### Computed effective hole mass and minimum direct gap of crystals of three elements

Below are 17 crystals of three elements with their effective hole mass and minimum direct gap. All values are calculated: mBJ, run in VASP. The geometries come from an earlier PBEsol relaxation.

| crystal | structure | hole mass (mₑ) | minimum direct gap (eV) |
|---|---|---|---|
| TiHgO3 | R-3c | 4.6 | 2.7 |
| TaSbO5 | Cmcm | 3.0 | 3.6 |
| SnC2O6 | C2 | 2.4 | 5.0 |
| MgTiO3 | R3m | 1.7 | 4.5 |
| Ge3SnO8 | C2/m | 1.6 | 3.1 |
| YTaO4 | P-4m2 | 1.5 | 4.3 |
| Y2TeSe2 | I-4m2 | 1.2 | 1.2 |
| PbPS3 | P2_1/c | 1.0 | 3.1 |
| MgPbS2 | P3m1 | 0.8 | 2.4 |
| TiGeO3 | P4mm | 0.7 | 3.1 |
| MgHg4S5 | I-4m2 | 0.4 | 1.2 |
| Ca4Te3Se | Pm-3m | 0.4 | 2.2 |
| AlInP2 | P3m1 | 0.4 | 2.4 |
| BaMg2As2 | P-3m1 | 0.4 | 2.3 |
| Zn3Te2Se | I-4m2 | 0.3 | 2.3 |
| In3AsP2 | I-4m2 | 0.2 | 1.2 |
| CdHg2Se3 | Imm2 | 0.2 | 0.6 |

Mean effective hole mass: 2.2 mₑ for the 7 crystals that contain oxygen, 0.5 mₑ for the rest. The minimum direct gap and the effective hole mass tend to rise together in this table. One exception: AlInP2 has a larger minimum direct gap than Y2TeSe2, 2.4 eV against 1.2 eV, but its effective hole mass is smaller, 0.4 mₑ against 1.2 mₑ.